For 7 crystals that contain barium, the bulk modulus and shear modulus were calculated with MACE-MPA-0. The calculations were performed with MACE, and the results are collected in the table.

\begin{tabular}{lrrr}
\hline
crystal & structure & bulk modulus (GPa) & shear modulus (GPa) \\
\hline
BaSrO4 & I422 & 84.1 & 23.23 \\
BaMg2As2 & P-3m1 & 51.1 & 31.64 \\
Ba2MnNiO6 & P4/mmm & 97.9 & 66.89 \\
Ba4ZrTiSn2O12 & I4/mmm & 140.6 & 83.43 \\
BaSrHfSnO6 & P4mm & 146.2 & 89.56 \\
Ba2NbAlO6 & Fm-3m & 158.7 & 93.32 \\
Ba4TaNbAl2O12 & I4/mmm & 145.8 & 94.15 \\
\hline
\end{tabular}

The shear moduli and bulk moduli in the table are broadly correlated: crystals with a higher shear modulus mostly show a higher bulk modulus. One deviation from the trend is found when BaMg2As2 is compared with BaSrO4: with a higher shear modulus (31.64 GPa against 23.23 GPa), BaMg2As2 nevertheless has a bulk modulus that is lower (51.1 GPa against 84.1 GPa). With 158.7 GPa, Ba2NbAlO6 has the highest bulk modulus of all crystals in the table, whereas the bulk modulus of BaMg2As2 is lowest, at 51.1 GPa.